### Table of maximum zone-centre phonon frequency without LO shift, bulk modulus and minimum optical phonon frequency for crystals of two elements

The table contains 10 crystals of two elements together with their maximum zone-centre phonon frequency without LO shift, bulk modulus and minimum optical phonon frequency, which were calculated with GFN1-xTB in tblite 0.8.0.

```
crystal  structure  max. phonon at Γ, no LO shift (cm⁻¹)  bulk modulus (GPa)  min. optical phonon at Γ (cm⁻¹)
V2C          Fd-3m                                502.18              126.26                           134.68
Si5Sn         Amm2                                482.86               78.89                            48.64
Si3Sn         Fmm2                                473.71               75.98                            73.64
Si2Sn        I-4m2                                441.56               74.47                            37.41
SiGe          Pmna                                437.97               78.61                            64.56
Si3Ge7         R3m                                376.59               73.37                            42.90
Ge7Sn        P-43m                                229.86               69.48                            51.61
RhRu11        Amm2                                214.78              211.88                            95.84
AlPd7        Fm-3m                                212.27              140.66                            65.99
TiIr7        Fm-3m                                172.25              192.15                            84.19
```

- I found that a higher bulk modulus usually went together with a higher minimum optical phonon frequency.
- An exception to this was Si5Sn: its bulk modulus (78.89 GPa) was higher than that of Si3Sn (75.98 GPa), but its minimum optical phonon frequency (48.64 cm⁻¹) was lower than that of Si3Sn (73.64 cm⁻¹).
- The bulk modulus ranged from 69.48 GPa for Ge7Sn to 211.88 GPa for RhRu11.
- For the 5 crystals that contain silicon, the mean bulk modulus came to 76.26 GPa, compared with 148.09 GPa for all the others.